**Transverse speed of sound and mean nearest-neighbour distance of crystals of space group Pm**

Below, 16 crystals of space group Pm are listed together with their transverse speed of sound and mean nearest-neighbour distance. All values were obtained from calculations with PET-MAD-S 1.6 in UPET.

| crystal | transverse speed of sound (km/s) | mean nearest-neighbour distance (Å) |
|---|---|---|
| Ge3Sn3N8 | 2.86 | 1.892 |
| GaAl3N4 | 5.52 | 1.895 |
| Ga3SbN4 | 2.85 | 1.952 |
| Si2Ge9C5 | 2.55 | 1.967 |
| TiTaVWC2 | 3.13 | 2.097 |
| In3B5As8 | 2.21 | 2.126 |
| Al5GaIn2As5N3 | 3.16 | 2.130 |
| Hf2TaCN2 | 3.22 | 2.225 |
| ZrHf5N4 | 3.06 | 2.269 |
| ZrHfCN | 4.01 | 2.281 |
| Y2GaBP4 | 3.63 | 2.285 |
| Ti3VSi4 | 4.77 | 2.450 |
| Si2Ge4SnPb | 2.37 | 2.477 |
| Ga6Sb3As2P | 2.63 | 2.481 |
| ZrTiSiGe | 3.68 | 2.582 |
| In5AgAu4 | 1.02 | 2.779 |

The largest mean nearest-neighbour distance in the table is found for In5AgAu4 (2.779 Å), the smallest for Ge3Sn3N8 (1.892 Å). No consistent connection is found here between mean nearest-neighbour distance and transverse speed of sound. Ge3Sn3N8 and GaAl3N4 are nearly alike in mean nearest-neighbour distance (1.892 Å and 1.895 Å) yet differ clearly in transverse speed of sound (2.86 km/s and 5.52 km/s).